This table gathers calculated net spin moment per atom, formation energy and volume per atom for 9 crystals that contain palladium. The calculations were done in VASP with PBE. Note for the mean atomic mass: it comes from the formula alone, not from the calculations.

```
crystal	structure	mean atomic mass (u)	net moment per atom (μB)	formation energy (eV/atom)	volume per atom (Å³)
MnFeNi9Pd	P4mm	62	1.011	-0.06	11.5
Fe2Cu19Pd7	P4mm	74	0.226	-0.08	12.9
Co2Pd	C2/m	75	1.279	0.08	12.6
MnGaPd	P-62m	77	1.280	-0.30	15.2
NiPd	P3m1	83	0.522	0.06	13.3
Co2Pd3GeSb	Fd-3m	90	0.000	-0.08	16.0
FePd3	P4/mmm	94	0.000	-0.08	14.7
LaMnPd	Pnma	100	1.334	-0.31	22.3
VPdPt2	P2_1/m	137	0.000	-0.41	14.9
```

Of the crystals in the table, LaMnPd has the largest volume per atom, at 22.3 Å³, and MnFeNi9Pd has the smallest volume per atom, at 11.5 Å³. Crystals with a larger volume per atom mostly have a higher mean atomic mass as well. MnGaPd and FePd3 go against this. Although MnGaPd has the larger volume per atom of the two, 15.2 Å³ against 14.7 Å³, its mean atomic mass is lower, 77 u against 94 u. With volumes per atom of 14.7 Å³ and 14.9 Å³, FePd3 and VPdPt2 are nearly alike in this respect, yet the mean atomic mass of FePd3 is 94 u and that of VPdPt2 is 137 u. If we split the table, the 3 crystals that contain iron come to a mean volume per atom of 13.0 Å³, compared with 15.7 Å³ for the others.